The table lists the formation energy, maximum atomic spin moment and band gap on the k-point mesh of 12 crystals that contain manganese, calculated with PBE+U in VASP 6.6.1. Zero stands for any gap under 0.1 eV.

| crystal | structure | formation energy (eV/atom) | max. spin moment of an atom (μB) | gap on the k-point mesh (eV) |
|---|---|---|---|---|
| MnCrBiO6 | P4_2nm | -1.73 | 3.1 | 0.2 |
| NaMnAgF6 | P4_2nm | -2.43 | 3.1 | 0.9 |
| LiMn2CoO6 | C2/m | -1.80 | 3.2 | 1.7 |
| NaMn4Co3O12 | Im-3 | -1.65 | 3.6 | 0.0 |
| Cs4Rb2Mn2O5 | C2/m | -1.48 | 4.4 | 0.8 |
| Mn6InO8 | R-3m | -1.75 | 4.4 | 0.0 |
| Mn3GaInO6 | Cm | -2.05 | 4.6 | 0.5 |
| MgMn9Zn2O16 | C2 | -2.09 | 4.6 | 1.3 |
| SrV2Mn2O8 | R-3 | -2.51 | 4.6 | 2.7 |
| VMnTlF7 | Cmcm | -2.83 | 4.7 | 1.7 |
| LiMnRhF6 | P4_2nm | -2.56 | 4.7 | 1.7 |
| GdMn6Ge6 | P6/mmm | -0.29 | 7.0 | 0.0 |

Band gap on the k-point mesh and formation energy mostly run opposite: a larger band gap on the k-point mesh usually means a lower formation energy. Counterexample: LiMn2CoO6 and NaMnAgF6. Band gap on the k-point mesh: 1.7 eV and 0.9 eV. Formation energy: -1.80 eV/atom and -2.43 eV/atom. So LiMn2CoO6 has the larger band gap on the k-point mesh and yet the higher formation energy.